**Density of states near the Fermi level and change in volume per atom computed for point defects in crystals that contain hafnium**

Calculations with PBE in the unnamed plane-wave code give the density of states near the Fermi level and change in volume per atom of the 9 point defects in crystals that contain hafnium shown in the table.

| crystal | crystal structure | defect | DOS within 0.4 eV of the Fermi level (states/eV per atom) | change in volume (%) |
|---|---|---|---|---|
| Zr4HfC2N3 | Cm | P-doped, cell of 30 atoms | 0.27 | 2.9 |
| HfNbAl6 | C2/m | Sn-doped, cell of 24 atoms | 0.24 | 1.5 |
| HfNbW2C3 | R3m | Zr-doped, cell of 28 atoms | 0.29 | 1.1 |
| HfWO4 | P-1 | 25% Nb | 0.47 | 0.5 |
| HfTa3C4 | R-3m | B-doped, +3% biaxial strain in the (111) plane, cell of 32 atoms | 0.31 | 0.3 |
| HfAl2 | P6_3/mmc | Sc-doped, cell of 36 atoms | 0.38 | 0.3 |
| ZrHfN2 | P-1 | Sc-doped, cell of 32 atoms | 0.31 | -0.4 |
| HfTiN2 | Pmmn | V-doped, cell of 32 atoms | 0.38 | -0.6 |
| HfTi3 | P4/mmm | Mo-doped, cell of 32 atoms | 1.68 | -1.3 |

As a rule, though not without exception, a crystal with a larger change in volume per atom has a lower density of states near the Fermi level. An exception: HfWO4 with 25% Nb has a larger change in volume per atom than Sc-doped ZrHfN2 (0.5 % and -0.4 %), but the density of states near the Fermi level of HfWO4 with 25% Nb, 0.47 states/eV per atom, is higher than that of Sc-doped ZrHfN2, 0.31 states/eV per atom. Of the crystals in the table, 3 contain carbon. Their mean change in volume per atom is 1.4 %, against 0.0 % for the others.